**The Fermi velocity and lattice parameter c of crystals of the WC type as calculated**

Below are 10 crystals of the WC type with their Fermi velocity and lattice parameter c. All values are calculated, with LDA in CP2K.

```
crystal  mean Fermi velocity (×10⁵ m/s)  c (Å)
BP                               15.096  2.616
MoC                               5.757  2.797
MoN                               6.493  2.816
InN                               4.129  2.899
CdS                               4.348  3.363
MoGe                              4.443  3.525
ZnAg                             11.736  4.279
InAg                             11.414  4.469
TiCu                              3.062  4.491
PbBi                             11.875  5.891
```

In these data the lattice parameter c shows no clear dependence on the Fermi velocity. A similar Fermi velocity does not mean a similar lattice parameter c here: ZnAg (11.736 ×10⁵ m/s) and PbBi (11.875 ×10⁵ m/s) have a lattice parameter c of 4.279 Å and 5.891 Å.